The table below lists maximum shift of a host atom and outward shift of the neighbours for 16 point defects in crystals that contain indium, calculated with r2SCAN in the unnamed code.

```
crystal,crystal structure,defect,max. shift of a host atom (Å),mean outward shift of neighbours (Å)
In6As5P,P3m1,"As vacancy (site 2 of 5), cell of 35 atoms",0.34,-0.297
In2SbP,R3m,"P vacancy, cell of 27 atoms",1.21,-0.294
AlIn5Sb2P4,P3m1,"Al-on-Sb antisite (site 2 of 2), cell of 36 atoms",0.21,-0.151
AlIn3P4,P-43m,"Al-on-In antisite, cell of 32 atoms",0.15,-0.145
In4AgSbSe8,R3m,"Se vacancy (next to 3 In and 1 Sb), cell of 27 atoms",0.69,-0.074
AlGaIn2N4,Pm,"Al-on-Ga antisite, cell of 32 atoms",0.05,-0.051
RbIn2Au4,I4/mcm,"In-on-Au antisite, cell of 28 atoms",0.26,0.014
YIn3,Cu3Au type,"Y-on-In antisite, cell of 32 atoms",0.14,0.025
Ga4InCu3O8,Pmm2,"O vacancy (site 4 of 4), cell of 31 atoms",0.17,0.047
MnInCu4,P6_3mc,"In-on-Cu antisite (site 2 of 2), cell of 36 atoms",0.12,0.087
LiIn2CuTe4,I-4,"Li-on-Cu antisite, +2% biaxial strain in the (001) plane, cell of 32 atoms",0.12,0.119
Ga3In2Sb5,C2,"In-on-Ga antisite (site 1 of 2), cell of 30 atoms",0.14,0.135
AlInP2,P3m1,"Al-on-P antisite (next to 4 Al), cell of 32 atoms",0.17,0.160
GaInP2,R-3m,"P vacancy, cell of 27 atoms",0.25,0.198
In7Sb2As5,Immm,"As vacancy (site 1 of 3), cell of 27 atoms",0.27,0.224
InCu7O4,C2/m,"In-on-Cu antisite (site 2 of 4), cell of 36 atoms",1.65,0.761
```

Outward shift of the neighbours ranges from -0.297 Å for the As vacancy in In6As5P to 0.761 Å for the In-on-Cu antisite in InCu7O4. I see no consistent connection between outward shift of the neighbours and maximum shift of a host atom in these data.